### The density of states near the Fermi level and mean nearest-neighbour distance of films with (11-20) faces that contain copper

This section turns to 10 films with (11-20) faces that contain copper, whose density of states near the Fermi level and mean nearest-neighbour distance were computed with r2SCAN as implemented in the unnamed plane-wave code and are listed in the table that follows.

| crystal | crystal structure | film | DOS within 0.2 eV of the Fermi level (states/eV per atom) | mean nearest-neighbour distance (Å) |
|---|---|---|---|---|
| InCuO2(11-20) | P3m1 | 7.0 Å | 0.578 | 1.96 |
| ScCu2N2Cl(11-20) | P-6m2 | 9.5 Å | 0.750 | 2.03 |
| Al6Ni2CuPt(11-20) | P3m1 | 8.2 Å | 0.364 | 2.42 |
| Al3Ga3Cu3Ir(11-20) | – | 8 Å, Ga at the surface | 0.247 | 2.45 |
| Al4CuPt(11-20) | R-3m | 8.2 Å | 0.387 | 2.46 |
| ZnCu(11-20) | R-3m | 5.3 Å | 0.311 | 2.46 |
| AlCu(11-20) | WC type | 13.8 Å | 0.233 | 2.51 |
| CuAu(11-20) | WC type | 7.1 Å | 0.313 | 2.55 |
| Sr5Al3Cu2Ge5(11-20) | – | 11 Å, Cu at the surface | 0.259 | 2.65 |
| ThCu2(11-20) | P6/mmm | 10.8 Å | 0.804 | 2.66 |

The mean nearest-neighbour distance offers little guidance as to the density of states near the Fermi level here, since the two show no clear connection across the table.